Each row of the table is one of 8 crystals that contain carbon, and the columns give the Fermi velocity, electron–phonon coupling constant and phonon-limited resistivity at 300 K. These numbers were not measured but calculated, with PBEsol in the unnamed plane-wave code.

| crystal | structure | mean Fermi velocity (×10⁵ m/s) | electron–phonon coupling λ | resistivity from phonons at 300 K (μΩ cm) |
|---|---|---|---|---|
| Zr2CN | R-3m | 8.16 | 0.4 | 11.75 |
| ZrNbC2 | P4/mmm | 6.70 | 0.6 | 20.46 |
| Nb2GaC | R3m | 4.79 | 0.3 | 17.66 |
| Hf2C | R-3m | 3.92 | 0.3 | 23.57 |
| HfMoCN | P3m1 | 3.59 | 0.4 | 39.10 |
| VWPC | R3m | 3.52 | 0.6 | 39.51 |
| HfTiC | R3m | 3.26 | 0.3 | 25.67 |
| Nb2SiC | P-6m2 | 3.15 | 0.4 | 47.55 |

Of all the crystals in the table, Nb2SiC has the highest phonon-limited resistivity at 300 K, at 47.55 μΩ cm, and Zr2CN has the lowest phonon-limited resistivity at 300 K, at 11.75 μΩ cm. Comparing any two crystals in the table, the one with the higher phonon-limited resistivity at 300 K will usually have the lower Fermi velocity. This is a general pattern rather than a rule without exceptions. ZrNbC2 does not follow this pattern. Its phonon-limited resistivity at 300 K of 20.46 μΩ cm is higher than the 17.66 μΩ cm of Nb2GaC, yet its Fermi velocity, 6.70 ×10⁵ m/s, is higher than that of Nb2GaC (4.79 ×10⁵ m/s).